**Net spin moment per atom and mean nearest-neighbour distance computed for a set of single layers**

This table gives computed net spin moment per atom and mean nearest-neighbour distance for 7 single layers. The calculations used PBEsol as implemented in Quantum ESPRESSO 7.5.

```
crystal	net moment per atom (μB)	mean nearest-neighbour distance (Å)
Cr3Te4	1.43	2.7147
Cr3Se4	1.43	2.4998
Cr3S4	1.33	2.3531
VS2	0.28	2.3344
FeRuCl6	0.49	2.3294
TiCoBr2O2	0.50	2.1236
CuF2	0.33	1.9047
```

In most cases, the crystals with a larger mean nearest-neighbour distance also have a larger net spin moment per atom. VS2 and TiCoBr2O2 run against this trend. VS2 has the larger mean nearest-neighbour distance (2.3344 Å against 2.1236 Å). Yet its net spin moment per atom is smaller (0.28 μB against 0.50 μB). Cr3S4 and FeRuCl6 nearly match in mean nearest-neighbour distance (2.3531 Å against 2.3294 Å). In net spin moment per atom they differ clearly (1.33 μB against 0.49 μB). The mean nearest-neighbour distance spans from 1.9047 Å for CuF2 to 2.7147 Å for Cr3Te4.